We calculated the mean nearest-neighbour distance, formation energy and density of 8 crystals of space group Cm that contain tin with PBEsol in VASP and give the results in the table.

\begin{tabular}{lrrr}
\hline
crystal & mean nearest-neighbour distance (Å) & formation energy (eV/atom) & density (g/cm³) \\
\hline
CdSnPbTe3 & 3.0763 & -0.30 & 7.457 \\
Sn5C3 & 2.2647 & 0.91 & 6.532 \\
GeSn3C2 & 2.2688 & 0.68 & 6.460 \\
Ge3Sn2 & 2.5314 & 0.04 & 5.534 \\
GeSnSeS & 2.6051 & -0.32 & 5.345 \\
Si3Ge3Sn2 & 2.4345 & 0.07 & 4.606 \\
Na4TiZn2SnSe6S2 & 2.5074 & -0.83 & 3.957 \\
Si9SnC2 & 2.0859 & 0.23 & 3.186 \\
\hline
\end{tabular}

Crystals with a higher formation energy mostly have a smaller mean nearest-neighbour distance, though not in every case. One case against the tendency: CdSnPbTe3 has a formation energy of -0.30 eV/atom and Na4TiZn2SnSe6S2 one of -0.83 eV/atom, but the mean nearest-neighbour distance of CdSnPbTe3 (3.0763 Å) is larger than that of Na4TiZn2SnSe6S2 (2.5074 Å). No crystal here has a formation energy above that of Sn5C3, which is 0.91 eV/atom, and none has one below that of Na4TiZn2SnSe6S2, which is -0.83 eV/atom. The mean formation energy is 0.61 eV/atom for the 3 crystals that contain carbon and -0.27 eV/atom for those that do not.